This table contains 6 crystals of space group P6_3/mmc that contain phosphorus. Their elastic constant C13 and transverse speed of sound were computed in VASP with PBE. The mean atomic mass in the table is not a result of the calculations but follows from the formula.

| crystal | C13 (GPa) | mean atomic mass (u) | transverse speed of sound (km/s) |
|---|---|---|---|
| K3P | 5.08 | 37 | 1.887 |
| Na3P | 6.61 | 25 | 2.881 |
| SrGa2P2 | 29.07 | 58 | 3.254 |
| CaGa2P2 | 30.42 | 48 | 3.532 |
| MgGa2P2 | 32.93 | 45 | 3.323 |
| Nb2BP | 144.04 | 57 | 4.563 |

The lowest transverse speed of sound was calculated for K3P and the highest for Nb2BP, with values of 1.887 km/s and 4.563 km/s respectively. A tendency is seen for the transverse speed of sound to rise with the elastic constant C13: a higher elastic constant C13 mostly goes with a higher transverse speed of sound. An exception is found in MgGa2P2 and CaGa2P2: the elastic constant C13 of MgGa2P2 is higher (32.93 GPa against 30.42 GPa), yet its transverse speed of sound is lower (3.323 km/s against 3.532 km/s).